This table covers 6 point defects in crystals that contain sulfur. Listed are maximum atomic spin moment, substitution energy and maximum gap near the Fermi level, calculated at the r2SCAN level with the unnamed code.

```
crystal    crystal structure                      defect  max. spin moment of an atom (μB)  substitution energy (eV)  max. gap near the Fermi level (eV)
MnS                    I-4m2  Bi-doped, cell of 32 atoms                             4.129                      3.44                               1.562
Cu2ZnSnS4                I-4  Co-doped, cell of 32 atoms                             2.299                      0.79                               0.484
CdS              zinc blende  Ir-doped, cell of 32 atoms                             1.589                      3.41                               0.630
BeAg2SnS4                I-4   V-doped, cell of 32 atoms                             1.064                     -1.20                               0.479
ZnS              zinc blende  Pt-doped, cell of 32 atoms                             0.855                      3.43                               1.388
Ga2S3                     Cc  Pb-doped, cell of 30 atoms                             0.240                      2.17                               1.331
```

At the top of the maximum gap near the Fermi level range is Bi-doped MnS with 1.562 eV. At the bottom is V-doped BeAg2SnS4 with 0.479 eV. In most pairs of crystals, the one with the higher substitution energy also has the larger maximum gap near the Fermi level.

Ir-doped CdS and Pb-doped Ga2S3 run against this tendency. Ir-doped CdS has the higher substitution energy, 3.41 eV against 2.17 eV, yet its maximum gap near the Fermi level is smaller: 0.630 eV against 1.331 eV. With almost equal substitution energy (3.41 eV, 3.43 eV), Ir-doped CdS and Pt-doped ZnS still differ in maximum gap near the Fermi level, at 0.630 eV and 1.388 eV.

The defects are neutral. Their energies are for atoms exchanged with the pure elements.